Table of minimum direct gaps for crystals that contain yttrium

Below are the minimum direct gaps of 9 crystals that contain yttrium. They were calculated with SCAN. The program was VASP. The geometries come from an earlier relaxation with PBE, a separate method. Mean atomic mass comes directly from the formula. The calculations do not produce it.

```
crystal    structure  mean atomic mass (u)  minimum direct gap (eV)
Y3Sc2GaN6       P4mm                 42.53                      0.6
Y3GaN4          P3m1                 49.06                      1.5
Y2ScInN4         R3m                 49.20                      1.9
YBi2BrO4      P4/mmm                 81.35                      2.0
YGaN2         Pmc2_1                 46.66                      1.6
YTaO4           P2/c                 55.64                      4.8
YScO3            R3c                 36.37                      5.1
YAl2InN4       P-42m                 39.21                      2.2
YScAlN3         C2/m                 33.81                      1.6
```

Sorting these crystals by minimum direct gap gives no clear pattern in the mean atomic mass. The minimum direct gap ranges from 0.6 eV for Y3Sc2GaN6 to 5.1 eV for YScO3. Not every crystal here has necessarily been made. The calculations cannot tell us which ones can be. Some exist only on paper.